# Data set: crystals of space group Amm2 and their density of states near the Fermi level, formation energy, mean nearest-neighbour distance and density

The density of states near the Fermi level, formation energy, mean nearest-neighbour distance and density of 9 crystals of space group Amm2 are given below. These values come from calculations with PBE in VASP.

```
crystal	DOS within 0.2 eV of the Fermi level (states/eV per atom)	formation energy (eV/atom)	mean nearest-neighbour distance (Å)	density (g/cm³)
TaVN2	0.1	-1.13	2.12	10.91
W2Si3Ge	0.1	-0.21	2.63	10.29
Ni2Cu3AgSn2	0.5	-0.01	2.64	9.15
Ag2Au2SeO	0.1	0.03	2.26	8.88
Ta2Nb3P5	0.2	-0.99	2.54	8.26
CaZrGa2Pb2	0.6	-0.24	2.94	7.42
Ta2Ag2P3Cl3	0.5	-0.35	2.52	6.51
ZrHfS3O	0.0	-1.90	2.33	5.35
Si2Ge3C3	0.3	0.66	1.89	4.38
```

For TaVN2 the density is 10.91 g/cm³, the highest value in the table. For Si2Ge3C3 it is 4.38 g/cm³, the lowest value. Now we compare the mean nearest-neighbour distance with the density. In this table, no clear relation between them can be seen.